# Calculated formation energy and band gap for crystals of space group Pmn2_1 that contain fluorine

For 6 crystals of space group Pmn2_1 that contain fluorine, we calculated the formation energy and band gap with PBEsol in GPAW, and the results are listed in the table. One column is not a result of the calculations at all: the mean atomic mass is given by the formula.

| crystal | formation energy (eV/atom) | band gap (eV) | mean atomic mass (u) |
|---|---|---|---|
| AuAsF4 | −1.325 | 0.00 | 58.0 |
| AgBiF4 | −1.891 | 2.05 | 65.5 |
| AgAsF4 | −1.552 | 2.10 | 43.1 |
| AgSbF4 | −1.778 | 2.25 | 50.9 |
| NaAsF4 | −2.207 | 3.84 | 29.0 |
| KAsF4 | −2.262 | 4.61 | 31.7 |

In most cases, going to a crystal with a higher formation energy brings a smaller band gap. AgAsF4 and AgBiF4 run against this: AgAsF4 has the higher formation energy (−1.552 eV/atom against −1.891 eV/atom), yet its band gap is larger (2.10 eV against 2.05 eV).